**Distance to the site's neighbours, change in volume per atom and gap between filled and empty levels across titanium-doped crystals**

This table covers 19 titanium-doped crystals. It shows distance to the site's neighbours, change in volume per atom and gap between filled and empty levels. These were computed with r2SCAN, using the unnamed plane-wave code.

| crystal | crystal structure | defect | mean distance to neighbours (Å) | change in volume (%) | gap between filled and empty levels (eV) |
|---|---|---|---|---|---|
| Mo3Se4 | R-3 | Ti-doped, cell of 28 atoms | 2.7665 | -0.216 | 0.000 |
| GaInTe2 | I4/mcm | Ti-doped, cell of 32 atoms | 2.6362 | 0.852 | 0.000 |
| MgBi2O6 | P4_2/mnm | Ti-doped, cell of 36 atoms | 1.9834 | -1.803 | 0.000 |
| TaAs | I4_1md | Ti-doped, cell of 36 atoms | 2.5954 | -0.171 | 0.000 |
| Ba2LaTaO6 | R-3 | Ti-doped, cell of 40 atoms | 1.9799 | -0.889 | 0.000 |
| ScAlN2 | P-3m1 | Ti-doped, cell of 48 atoms | 2.1242 | -0.943 | 0.000 |
| ScVO4 | I4_1/amd | Ti-doped, cell of 48 atoms | 1.8015 | 0.840 | 0.085 |
| K3TaO8 | I-42m | Ti-doped, cell of 48 atoms | 1.9939 | -0.472 | 0.116 |
| GeTe | R3m | Ti-doped, cell of 32 atoms | 2.9661 | -1.044 | 0.352 |
| Tl3AsSe3 | R3m | Ti-doped, cell of 28 atoms | 2.5016 | -2.231 | 0.354 |
| YAlInN3 | P3m1 | Ti-doped, cell of 54 atoms | 2.2204 | 0.470 | 0.442 |
| Al2AsP | P-4m2 | Ti-doped, cell of 32 atoms | 2.4470 | 0.793 | 0.448 |
| ZnS | P6_3mc | Ti-doped, cell of 32 atoms | 2.4273 | 1.261 | 0.517 |
| Ca2VO3 | C2/m | Ti-doped, cell of 48 atoms | 2.2162 | 0.163 | 0.641 |
| SrMoO4 | I4_1/a | Ti-doped, cell of 24 atoms | 1.8357 | 0.503 | 0.658 |
| YNbO4 | P2/c | Ti-doped, cell of 24 atoms | 2.3424 | -1.248 | 0.683 |
| ScTaO4 | C2/c | Ti-doped, cell of 24 atoms | 2.2285 | -0.652 | 0.737 |
| SnO2 | P4_2/mnm | Ti-doped, cell of 24 atoms | 1.9852 | -1.683 | 2.327 |
| Ba3SiO5 | I4/mcm | Ti-doped, cell of 36 atoms | 1.8037 | 1.540 | 3.670 |

Gap between filled and empty levels does not tell us much about distance to the site's neighbours here. There is no clear pattern.